The calculations covered 11 films with (100) faces that contain phosphorus. They were done in VASP with PBEsol. The table records the surface energy, minimum direct gap, ionisation energy and mean nearest-neighbour distance for each.

| crystal | crystal structure | film | surface energy (J/m²) | minimum direct gap (eV) | ionisation energy (eV) | mean nearest-neighbour distance (Å) |
|---|---|---|---|---|---|---|
| Ca4P2O(100) | I4/mmm | 11.1 Å | 0.97 | 0.191 | 2.92 | 2.4948 |
| AlGa2P2N(100) | Imm2 | 7.2 Å | 0.93 | 0.434 | 5.08 | 2.1093 |
| Al4InSb4P(100) | I-4 | 14.4 Å | 0.90 | 0.608 | 4.95 | 2.5700 |
| Al2Ga3As2P3(100) | Imm2 | 5.9 Å | 0.89 | 0.625 | 5.32 | 2.3693 |
| In2PN(100) | Pmn2_1 | 5.7 Å | 0.87 | 0.929 | 5.13 | 2.2154 |
| Ga2InP3(100) | I-4m2 | 5.9 Å | 0.84 | 0.771 | 5.19 | 2.3878 |
| AlInAsP(100) | Pmn2_1 | 10.2 Å | 0.74 | 0.991 | 5.35 | 2.4169 |
| Al3Ga2As4P(100) | I-4m2 | 4.0 Å | 0.65 | 1.843 | 5.49 | 2.3716 |
| AlInP2(100) | Pmn2_1 | 4.0 Å | 0.64 | 2.123 | 5.83 | 2.3478 |
| AlPO4(100) | I-4 | 5.1 Å | 0.55 | 5.707 | 8.43 | 1.5774 |
| Ag3PS4(100) | Pmn2_1 | 15.1 Å | 0.31 | 1.573 | 5.55 | 2.2088 |

AlPO4(100) had the largest minimum direct gap in the table, 5.707 eV. Ca4P2O(100) had the smallest, 0.191 eV. Ionisation energy and minimum direct gap tended to rise together. A higher ionisation energy usually came with a larger minimum direct gap. Al2Ga3As2P3(100) went against this. Its ionisation energy was higher than that of In2PN(100) (5.32 eV against 5.13 eV). Yet its minimum direct gap was smaller: 0.625 eV against 0.929 eV.